Table of densities of states near the Fermi level for crystals that contain nitrogen

The table below lists the densities of states near the Fermi level of 12 crystals that contain nitrogen, which I calculated with r2SCAN+D3(BJ) in VASP 6.6.1. The structures used here are those obtained from an earlier relaxation with PBE+D3(BJ). The mean atomic mass follows from the formula alone and is not a result of the calculations.

```
crystal           DOS within 0.2 eV of the Fermi level (states/eV per atom)  mean atomic mass (u)
Sr2N (R-3m)                                                            0.31                 63.08
Zn2N (R-3m)                                                            0.26                 48.26
InB3SbN3 (Pmm2)                                                        0.16                 38.88
GaB3As2N2 (Cm)                                                         0.13                 35.00
GaB3SbN3 (Pmm2)                                                        0.10                 33.24
Ca2N (R-3m)                                                            0.28                 31.39
Al2B2SbN3 (P3m1)                                                       0.08                 29.92
B3SbN4 (Pmm2)                                                          0.21                 26.28
B3SbN4 (Imm2)                                                          0.20                 26.28
B4SbN3 (Pmm2)                                                          0.27                 25.88
GaB3P2N2 (Cm)                                                          0.14                 24.01
AlB3PN3 (Pmm2)                                                         0.20                 16.55
```

In this set, the density of states near the Fermi level is highest for Sr2N and lowest for Al2B2SbN3. The densities of states near the Fermi level show no clear dependence on the mean atomic masses in this table.

These calculations do not show whether all of these crystals can be made. Some of them exist only on paper.